## Computed mean nearest-neighbour distance and transverse speed of sound for crystals of space group R-3m

For 14 crystals of space group R-3m, I ran GFN1-xTB calculations in tblite and collected the mean nearest-neighbour distance and transverse speed of sound in the table below.

| crystal | mean nearest-neighbour distance (Å) | transverse speed of sound (km/s) |
|---|---|---|
| SiSn4 | 2.686 | 1.15 |
| Ag2ICl | 2.901 | 1.41 |
| Nb4Se3 | 2.648 | 1.62 |
| InP | 2.410 | 2.15 |
| GaAs | 2.499 | 2.33 |
| In4AsP3 | 2.690 | 2.65 |
| SiGe | 2.447 | 3.29 |
| AlP | 2.396 | 3.51 |
| HfTi6C7 | 2.140 | 4.63 |
| Ti4VC5 | 2.105 | 4.98 |
| HfSi5N8 | 1.859 | 5.32 |
| ZrSi5N8 | 1.862 | 5.88 |
| TiSi5N8 | 1.835 | 6.37 |
| SiC4 | 1.620 | 8.61 |

There is a tendency for the transverse speed of sound to be lower where the mean nearest-neighbour distance is larger. An exception to this is In4AsP3 compared with Nb4Se3. Its mean nearest-neighbour distance is larger (2.690 Å against 2.648 Å), and still its transverse speed of sound (2.65 km/s) is higher than that of Nb4Se3 (1.62 km/s).